Calculated lattice parameter c, elastic constant C44 and elastic constant C33 for crystals of space group I-42d that contain arsenic

For each of 9 crystals of space group I-42d that contain arsenic, the table gives the lattice parameter c, elastic constant C44 and elastic constant C33 as calculated with r2SCAN in GPAW.

| crystal | c (Å) | C44 (GPa) | C33 (GPa) |
|---|---|---|---|
| CdSnAs2 | 12.019 | 35.06 | 76 |
| ZnSnAs2 | 11.748 | 47.53 | 97 |
| GaInAs2 | 11.715 | 47.98 | 98 |
| GaAlAs2 | 11.368 | 58.61 | 118 |
| CdGeAs2 | 11.301 | 42.15 | 82 |
| MgGeAs2 | 11.100 | 42.04 | 75 |
| ZnSiAs2 | 10.936 | 64.07 | 121 |
| BeGeAs2 | 10.859 | 70.36 | 138 |
| BeSiAs2 | 10.662 | 77.35 | 149 |

In this set, CdSnAs2 has the largest lattice parameter c and BeSiAs2 the smallest lattice parameter c, with values of 12.019 Å and 10.662 Å. Where the lattice parameter c is larger, the elastic constant C44 is mostly lower. An exception to this is GaInAs2. Its lattice parameter c (11.715 Å) is larger than that of MgGeAs2 (11.100 Å), yet its elastic constant C44 (47.98 GPa) is higher than the 42.04 GPa of MgGeAs2.